## Single layers: minimum direct gap, ionisation energy and electron affinity

This table gathers 9 single layers and gives the minimum direct gap, ionisation energy and electron affinity of each, as PW91 predicts them in GPAW 26.7.0. We take the structures as relaxed with PBE and do not relax them again.

| crystal | minimum direct gap (eV) | ionisation energy (eV) | electron affinity (eV) |
|---|---|---|---|
| InBiTe2Se | 0.4 | 5.409 | 5.0 |
| GeSb2Te4 | 0.5 | 5.009 | 4.2 |
| Sb2Te3 | 0.8 | 4.986 | 4.3 |
| Sb2Se3 | 0.9 | 5.272 | 4.5 |
| GeBiSbTe4 | 1.0 | 5.125 | 4.2 |
| GaInTe2 | 1.3 | 5.103 | 3.8 |
| Sb2S3 | 1.4 | 5.559 | 4.4 |
| MgZnCl4 | 4.5 | 8.018 | 3.5 |
| CaMgCl4 | 5.5 | 8.256 | 2.8 |

The largest electron affinity belongs to InBiTe2Se (5.0 eV) and the smallest to CaMgCl4 (2.8 eV). Where the electron affinity is larger, the minimum direct gap tends to be smaller. With an electron affinity of 4.4 eV, Sb2S3 outranks GeSb2Te4 at 4.2 eV. Its minimum direct gap, however, comes out larger: 1.4 eV for Sb2S3 against 0.5 eV for GeSb2Te4. Split the table in two: 5 crystals contain antimony and average an electron affinity of 4.3 eV, and the remaining ones average 3.8 eV.